Here we collect 10 point defects in crystals that contain oxygen and list their maximum atomic spin moment and gap between filled and empty levels. All values were calculated with DD-r2SCANH, using VASP. Before these calculations, the structures had been relaxed with HSE06, which is not the method used for the values here.

```
crystal   crystal structure                                      defect  max. spin moment of an atom (μB)  gap between filled and empty levels (eV)
BaAl2O4              P6_322                                      25% Pb                               0.2                                      2.72
Al4CO4               Cmc2_1                                    3.12% Pb                               0.3                                      3.30
HfSiO4             I4_1/amd                  Ba-doped, cell of 48 atoms                               0.3                                      1.43
Sc6TeO12                R-3                  Ti-doped, cell of 38 atoms                               0.3                                      2.29
MgAl2O4                Cmcm                  As-doped, cell of 70 atoms                               0.4                                      4.03
SiO2                  I-42d                  Zn-doped, cell of 24 atoms                               0.4                                      3.66
Li3PO4               Pmn2_1                   N-doped, cell of 32 atoms                               0.6                                      5.61
Sc2Ge2O7               C2/m                  In-doped, cell of 33 atoms                               0.7                                      4.40
Ga4CdO7                C2/c  Ga vacancy (site 2 of 2), cell of 23 atoms                               0.8                                      4.50
Al2O3                  R-3c                  Ru-doped, cell of 70 atoms                               0.9                                      4.81
```

The largest gap between filled and empty levels in the table belongs to N-doped Li3PO4, at 5.61 eV, and the smallest to Ba-doped HfSiO4, at 1.43 eV. On the whole, maximum atomic spin moment and gap between filled and empty levels move in the same direction here. Crystals with a larger maximum atomic spin moment mostly show a larger gap between filled and empty levels. Ba-doped HfSiO4 and BaAl2O4 with 25% Pb run against this: Ba-doped HfSiO4 has the larger maximum atomic spin moment (0.3 μB against 0.2 μB), yet its gap between filled and empty levels is smaller (1.43 eV against 2.72 eV).